## Calculated values: density and density of states near the Fermi level of crystals of space group R-3m that contain arsenic

This table gives calculated density and density of states near the Fermi level for 12 crystals of space group R-3m that contain arsenic. The calculations used r2SCAN and were run in VASP.

```
crystal,density (g/cm³),DOS within 0.2 eV of the Fermi level (states/eV per atom)
Sc2AsTe,5.27,0.47
NaTaAs2,6.98,0.29
BaCu4As2,7.17,0.22
KSn2As2,4.96,0.33
SrCu4As2,6.92,0.19
GaBAs2,6.14,0.37
In4AsP3,6.11,0.47
CdSn2As2,6.73,0.26
CuAsTe2,7.09,0.34
CaCu4As2,6.63,0.18
Zn6AsP3,5.04,0.10
Mo2As2O,5.95,0.66
```

Within this set, the density does not follow the density of states near the Fermi level in any recognizable way. Along CaCu4As2 0.18 states/eV per atom, SrCu4As2 0.19 states/eV per atom, BaCu4As2 0.22 states/eV per atom, where a single element is exchanged for the one below it in the periodic table, every step brings an increase in density of states near the Fermi level.